Here we compare 7 crystals that contain gold in terms of their density of states near the Fermi level and formation energy. The values were computed with PBEsol, using VASP. The mean atomic mass is not a result of the calculations. It follows directly from the chemical formula.

```
crystal     structure  mean atomic mass (u)  DOS within 0.2 eV of the Fermi level (states/eV per atom)  formation energy (eV/atom)
Fe2Co3Au3        P4mm                   110                                                      0.779                      0.1153
VAu3       Cu3Au type                   160                                                      0.899                      0.0971
TlAuS2       P6_3/mmc                   116                                                      0.680                     -0.0392
In3Au2           C2/m                   148                                                      0.392                     -0.1228
InNi2AuSb        P3m1                   110                                                      0.400                     -0.2012
SrMnAuAs2       I-4m2                    98                                                      0.273                     -0.5025
LaInAu2       Heusler                   162                                                      0.478                     -0.6996
```

Crystals with a higher formation energy mostly show a higher density of states near the Fermi level too, even if a few do not follow this pattern. One exception is In3Au2: its formation energy of -0.1228 eV/atom is higher than that of LaInAu2 (-0.6996 eV/atom), but its density of states near the Fermi level, 0.392 states/eV per atom, is lower than the 0.478 states/eV per atom of LaInAu2. In this set, no crystal exceeds Fe2Co3Au3 in formation energy (0.1153 eV/atom), and none falls below LaInAu2 (-0.6996 eV/atom). Averaged over the 3 crystals that contain indium, the formation energy is -0.3412 eV/atom, compared with -0.0823 eV/atom for the remaining ones.